Tabulated are calculated band gap and elastic constant C11 (LDA, CP2K) for 17 crystals of three elements.

| crystal | band gap (eV) | C11 (GPa) |
|---|---|---|
| CuInS2 (P-4m2) | 0.0 | 132.3 |
| InGeTe3 (P-31m) | 0.2 | 78.4 |
| Ti3CdC (Pm-3m) | 0.0 | 357.2 |
| Ti2Se3S (P3m1) | 0.0 | 136.2 |
| GeSnTe2 (P4/mmm) | 0.0 | 102.1 |
| Ti2SeS3 (P3m1) | 0.0 | 153.6 |
| AlGaS3 (R3c) | 1.6 | 180.1 |
| KHgSb (P6_3/mmc) | 0.0 | 89.5 |
| Na3PS4 (I-43m) | 1.9 | 61.0 |
| TiSnSe4 (P3m1) | 0.0 | 119.1 |
| AlIn3P4 (P-4m2) | 1.0 | 133.2 |
| MgTiO3 (R-3) | 3.6 | 352.5 |
| AlGa2Sb3 (P3m1) | 0.4 | 107.0 |
| Cr3GaN (Pm-3m) | 0.0 | 561.9 |
| Rb4TiSe4 (P-43m) | 2.1 | 39.1 |
| CdSnP2 (I-42d) | 0.5 | 97.6 |
| CaH2O2 (P-3m1) | 4.2 | 120.1 |

No clear trend links the elastic constant C11 to the band gap for these crystals. Despite similar elastic constants C11, 357.2 GPa and 352.5 GPa, the band gap of Ti3CdC (0.0 eV) differs clearly from that of MgTiO3 (3.6 eV). Among these crystals, Cr3GaN shows the highest elastic constant C11 and Rb4TiSe4 the lowest, with 561.9 GPa and 39.1 GPa. Crystals that contain gallium (3 in total) average 283.0 GPa in elastic constant C11, the others 140.8 GPa.